Table of density of states near the Fermi level and work function for films with (110) faces

Below are the density of states near the Fermi level and work function of 15 films with (110) faces. All values come from calculations with PBEsol in SIESTA. These calculations use structures that had already been relaxed with PBE.

| crystal | crystal structure | film | DOS within 0.2 eV of the Fermi level (states/eV per atom) | work function (eV) |
|---|---|---|---|---|
| ZnCuSn(110) | Fmmm | 6.8 Å | 0.255 | 3.8 |
| NiPdSiGe(110) | Pmm2 | 9.4 Å | 0.284 | 4.7 |
| In4Au(110) | Ccce | 11.4 Å | 0.388 | 3.9 |
| Ni2SiGe(110) | Pmm2 | 4.6 Å | 0.405 | 4.7 |
| CuSn4(110) | Ccce | 5.7 Å | 0.406 | 4.2 |
| AlRh(110) | CsCl type | 8.5 Å | 0.417 | 4.8 |
| Al2NiCu(110) | P4/mmm | 8.2 Å | 0.424 | 4.5 |
| Ti3NbN4(110) | P4/mmm | 6.5 Å | 0.429 | 2.9 |
| WSi2(110) | I4/mmm | 9.1 Å | 0.502 | 4.4 |
| MgPtSb(110) | half-Heusler | 6.7 Å | 0.561 | 4.2 |
| TiTaSi4(110) | F222 | 8.3 Å | 0.565 | 4.0 |
| In2Ni3Bi2(110) | C2/m | 11.9 Å | 0.583 | 4.0 |
| Hf4MnCuPt2(110) | – | 9 Å, Mn at the surface | 0.820 | 3.7 |
| NbAlCo2(110) | P4/mmm | 4.0 Å | 1.018 | 4.0 |
| Nb(110) | bcc | 9.3 Å | 1.334 | 4.2 |

Sorting the crystals by work function leaves the density of states near the Fermi level without any clear order, so the two appear unrelated in this set. With 1.334 states/eV per atom, the density of states near the Fermi level of Nb(110) is the highest in the table. The density of states near the Fermi level of ZnCuSn(110), 0.255 states/eV per atom, is the lowest.